**Minimum direct gap, lattice parameter b and lattice parameter c for crystals of space group Fmm2 that contain nitrogen**

We calculated the minimum direct gap, lattice parameter b and lattice parameter c of 6 crystals of space group Fmm2 that contain nitrogen with r2SCAN+rVV10, using the unnamed code, and the results are listed below.

\begin{tabular}{lrrr}
\hline
crystal & minimum direct gap (eV) & b (Å) & c (Å) \\
\hline
AlB2N3 & 4.165 & 8.12 & 4.6683 \\
BN & 5.132 & 6.59 & 4.3268 \\
GaB2N3 & 4.096 & 8.16 & 4.6970 \\
InB2N3 & 3.476 & 8.47 & 4.8757 \\
ScB2N3 & 2.552 & 8.46 & 4.8400 \\
AlGa2N3 & 2.242 & 9.85 & 5.3252 \\
\hline
\end{tabular}

Crystals with a larger lattice parameter b tend to have a smaller minimum direct gap, though not in every case. The tendency does not hold for InB2N3 and ScB2N3. The lattice parameter b of InB2N3 is 8.47 Å and that of ScB2N3 is 8.46 Å, but the minimum direct gap of InB2N3 (3.476 eV) is larger than that of ScB2N3 (2.552 eV). The series AlB2N3 4.165 eV, GaB2N3 4.096 eV, InB2N3 3.476 eV shows a steady drop in minimum direct gap as one element moves down its group.